Listed below are the volume per atom and density of 13 crystals of space group P1, as calculated with PBEsol in GPAW 26.7.0. The column with the mean atomic mass needs no calculation, since the formula alone determines it.

```json
[
  {"crystal": "ZrHfTi2O8", "mean atomic mass (u)": 41.12, "volume per atom (Å³)": 10.79, "density (g/cm³)": 6.33},
  {"crystal": "Ge6Te5S", "mean atomic mass (u)": 92.15, "volume per atom (Å³)": 25.08, "density (g/cm³)": 6.10},
  {"crystal": "Zn4Si2GeSnN8", "mean atomic mass (u)": 38.82, "volume per atom (Å³)": 11.28, "density (g/cm³)": 5.71},
  {"crystal": "Rb2Au2IBr5", "mean atomic mass (u)": 109.13, "volume per atom (Å³)": 33.54, "density (g/cm³)": 5.40},
  {"crystal": "Al2CuAgTe4", "mean atomic mass (u)": 91.97, "volume per atom (Å³)": 28.48, "density (g/cm³)": 5.36},
  {"crystal": "Al3In2BN6", "mean atomic mass (u)": 33.79, "volume per atom (Å³)": 10.90, "density (g/cm³)": 5.15},
  {"crystal": "ZnCu2SnSeS3", "mean atomic mass (u)": 60.79, "volume per atom (Å³)": 20.25, "density (g/cm³)": 4.98},
  {"crystal": "AlGa3Te2Se2S2", "mean atomic mass (u)": 71.34, "volume per atom (Å³)": 26.69, "density (g/cm³)": 4.44},
  {"crystal": "Be2SiGeAs3P", "mean atomic mass (u)": 46.81, "volume per atom (Å³)": 18.68, "density (g/cm³)": 4.16},
  {"crystal": "Li2AlGaTeSe3", "mean atomic mass (u)": 59.39, "volume per atom (Å³)": 24.64, "density (g/cm³)": 4.00},
  {"crystal": "Rb4B4Se9S3", "mean atomic mass (u)": 59.60, "volume per atom (Å³)": 25.46, "density (g/cm³)": 3.89},
  {"crystal": "Si2GeSnO8", "mean atomic mass (u)": 31.29, "volume per atom (Å³)": 15.25, "density (g/cm³)": 3.41},
  {"crystal": "SiO2", "mean atomic mass (u)": 20.03, "volume per atom (Å³)": 17.38, "density (g/cm³)": 1.91}
]
```

Crystals with a larger volume per atom mostly have a higher mean atomic mass as well. SiO2 and ZrHfTi2O8 go against this tendency. With a volume per atom of 17.38 Å³, SiO2 is above ZrHfTi2O8 (10.79 Å³), while the mean atomic mass of SiO2, 20.03 u, is lower than that of ZrHfTi2O8, 41.12 u. AlGa3Te2Se2S2 and Ge6Te5S form a further exception: AlGa3Te2Se2S2 has the larger volume per atom of the two (26.69 Å³ against 25.08 Å³), but its mean atomic mass is lower than that of Ge6Te5S (71.34 u against 92.15 u). The mean volume per atom is 26.22 Å³ for the 4 crystals that contain tellurium and 18.17 Å³ for all others.

Bear in mind that some of these crystals exist only on paper, and calculations like these don't show which ones can be made.